# Minimum direct gaps computed for a set of crystals of space group Pmmn

The values of minimum direct gaps shown here for 8 crystals of space group Pmmn were obtained from calculations with HSE06, run in VASP 6.6.1. Structural relaxation was carried out in advance with PBEsol, and the values were calculated for those structures. The mean atomic mass in the table comes from the formula of each crystal rather than from the calculations.

| crystal | mean atomic mass (u) | minimum direct gap (eV) |
|---|---|---|
| MgZnO2 | 30 | 4.7 |
| V2O5 | 26 | 3.6 |
| Mg2SeS | 40 | 2.9 |
| Ta2O5 | 63 | 4.1 |
| ScInN2 | 47 | 3.2 |
| Nb2S5 | 49 | 1.6 |
| ScAlN2 | 25 | 2.1 |
| Nb2O5 | 38 | 4.4 |

Knowing the minimum direct gap of a crystal in this set says little about its mean atomic mass. Among these crystals, MgZnO2 has the largest minimum direct gap, 4.7 eV, and Nb2S5 has the smallest, 1.6 eV.